**Calculated values: density, mean nearest-neighbour distance and formation energy of crystals that contain arsenic**

The table below lists the density, mean nearest-neighbour distance and formation energy of 15 crystals that contain arsenic, calculated with MACE-MPA-0+D3(BJ) in MACE.

\begin{tabular}{lrrr}
\hline
crystal & density (g/cm³) & mean nearest-neighbour distance (Å) & formation energy (eV/atom) \\
\hline
BiSb6AsSe12 (Pm) & 6.26 & 2.7958 & -0.30 \\
SnPbAsP (R3m) & 5.62 & 2.5896 & 0.10 \\
GaIn3As4 (Pm) & 5.42 & 2.5634 & -0.21 \\
AlIn2As3 (Cc) & 5.03 & 2.5188 & -0.25 \\
Al5InAs6 (Cm) & 4.11 & 2.4610 & -0.38 \\
Ga4SbAs2P (P3m1) & 5.10 & 2.4460 & -0.25 \\
Al2InAsP2 (Imm2) & 3.73 & 2.4047 & -0.41 \\
Ga4SbAsP2 (R3m) & 4.89 & 2.4032 & -0.27 \\
Ge2AsP (Cm) & 4.76 & 2.4018 & -0.01 \\
Al5InAs2P4 (P1) & 3.32 & 2.3865 & -0.46 \\
AlGaAsP (Pm) & 3.92 & 2.3862 & -0.43 \\
Ga2AsP (Cm) & 4.71 & 2.3856 & -0.37 \\
CsRbAs2O4 (Pmc2\_1) & 4.23 & 2.0687 & -1.68 \\
Cd2As2O7 (C2/m) & 5.18 & 1.8081 & -1.42 \\
AuAsO4 (C2/c) & 5.89 & 1.7822 & -0.86 \\
\hline
\end{tabular}

There is a general tendency for the formation energy to be higher when the mean nearest-neighbour distance is larger. The tendency does not hold for BiSb6AsSe12 and Ge2AsP: BiSb6AsSe12 has the larger mean nearest-neighbour distance of the two, 2.7958 Å against 2.4018 Å, but its formation energy, -0.30 eV/atom, is lower than that of Ge2AsP, -0.01 eV/atom. The largest mean nearest-neighbour distance belongs to BiSb6AsSe12 (2.7958 Å), the smallest to AuAsO4 (1.7822 Å).